Computed volume per atom and density for selected crystals that contain hafnium

The values in the table were not taken from experiment but calculated with PBE in VASP 6.6.1: they gave the volume per atom and density of 10 crystals that contain hafnium. The column for mean atomic mass did not come from the calculations. It was worked out from the formula.

| crystal | structure | volume per atom (Å³) | mean atomic mass (u) | density (g/cm³) |
|---|---|---|---|---|
| CsHf2Os | P6_3/mmc | 33.9 | 170 | 8.3 |
| Hf4Br | Pm-3m | 29.0 | 159 | 9.1 |
| Hf4N | Im-3m | 18.6 | 146 | 13.0 |
| CaHf3 | Cu3Au type | 24.5 | 144 | 9.8 |
| BaHf3O2 | P6mm | 17.8 | 117 | 10.9 |
| Hf2Ti2Ge3 | P-6m2 | 25.2 | 96 | 6.3 |
| Lu3HfBe4 | Im-3m | 17.4 | 92 | 8.8 |
| Hf2H3 | Pmmm | 14.4 | 72 | 8.3 |
| HfBF | P4_2/mmc | 14.5 | 69 | 7.9 |
| Mg2HfC2 | P-3m1 | 14.6 | 50 | 5.7 |

Of all entries, CsHf2Os had the largest volume per atom (33.9 Å³) and Hf2H3 the smallest volume per atom (14.4 Å³). Crystals with a higher mean atomic mass mostly had a larger volume per atom as well, though the tendency was not strict.

One exception was Hf4N. Its mean atomic mass of 146 u was higher than the 96 u of Hf2Ti2Ge3, but its volume per atom of 18.6 Å³ was smaller than the 25.2 Å³ of Hf2Ti2Ge3. The comparison of Hf2H3 and Mg2HfC2 gave a further exception. For Hf2H3 the mean atomic mass came out higher, at 72 u against 50 u, and the volume per atom came out smaller, at 14.4 Å³ against 14.6 Å³.